### Screening of crystals of space group F-43m that contain antimony: lattice parameters a

The table below lists the lattice parameters a of 6 crystals of space group F-43m that contain antimony, calculated with LDA in SIESTA. The mean atomic mass given in the table is not a calculated quantity. It follows directly from the chemical formula.

\begin{tabular}{lrr}
\hline
crystal & a (Å) & mean atomic mass (u) \\
\hline
Mn2FeSb & 5.85 & 72 \\
Mn2CoSb & 5.86 & 73 \\
Li2CuSb & 6.20 & 50 \\
Cu2AuSb & 6.35 & 111 \\
Li2AuSb & 6.47 & 83 \\
Li2AgSb & 6.49 & 61 \\
\hline
\end{tabular}

With a lattice parameter a of 6.49 Å, Li2AgSb stands at the top of the set. Mn2FeSb stands at the bottom, with 5.85 Å. For the crystals listed, mean atomic mass and lattice parameter a appear to be unrelated, at least in any clear way.